Point defects in crystals that contain silicon: defect formation energy and gap between filled and empty levels

The following table covers 11 point defects in crystals that contain silicon and gives their defect formation energy and gap between filled and empty levels as calculated with PBEsol in VASP.

| crystal | crystal structure | defect | defect formation energy (eV) | gap between filled and empty levels (eV) |
|---|---|---|---|---|
| Si4Ge3Sn | Cm | Sn vacancy, cell of 31 atoms | 2.3 | 0.000 |
| Si | I4_1/amd | Cu interstitial, −0.8% biaxial strain in the (001) plane, cell of 33 atoms | 1.3 | 0.000 |
| SiGe11 | Cm | Si-on-Ge antisite (site 3 of 11), cell of 36 atoms | 0.0 | 0.145 |
| Si3Ge3Sn2 | Cm | Ge-on-Si antisite (next to 3 Ge and 1 Sn), cell of 32 atoms | −0.1 | 0.122 |
| Si3Sn | Cmcm | Si vacancy (next to 2 Si and 2 Sn), cell of 31 atoms | 2.0 | 0.000 |
| Si2GeN4 | Pm | Ge vacancy (site 2 of 2), cell of 27 atoms | 9.3 | 0.000 |
| Si7Sn | I-42m | Si vacancy (site 2 of 3), cell of 31 atoms | 2.6 | 0.000 |
| Ba3Si4 | P4_2/mnm | Si vacancy (3-fold site), cell of 27 atoms | 0.1 | 0.000 |
| SiGe | Cm | Si vacancy (next to 2 Ge and 2 Si), cell of 35 atoms | 3.0 | 0.000 |
| Si2Ge | I-4m2 | Si vacancy (next to 4 Si), cell of 29 atoms | 3.6 | 0.000 |
| HfZn4SiO8 | I-4 | Hf interstitial, cell of 29 atoms | 1.2 | 0.580 |

A larger gap between filled and empty levels usually goes with a lower defect formation energy in this set. Compare the Hf interstitial in HfZn4SiO8 and the Ge-on-Si antisite in Si3Ge3Sn2. The gap between filled and empty levels of the Hf interstitial in HfZn4SiO8 is larger, 0.580 eV against 0.122 eV, yet its defect formation energy of 1.2 eV is higher than the −0.1 eV of the Ge-on-Si antisite in Si3Ge3Sn2. At 9.3 eV, the defect formation energy of the Ge vacancy in Si2GeN4 is the highest in the set. The Ge-on-Si antisite in Si3Ge3Sn2 has the lowest, −0.1 eV. Defect energies refer to neutral defects, with atoms exchanged with the pure elements.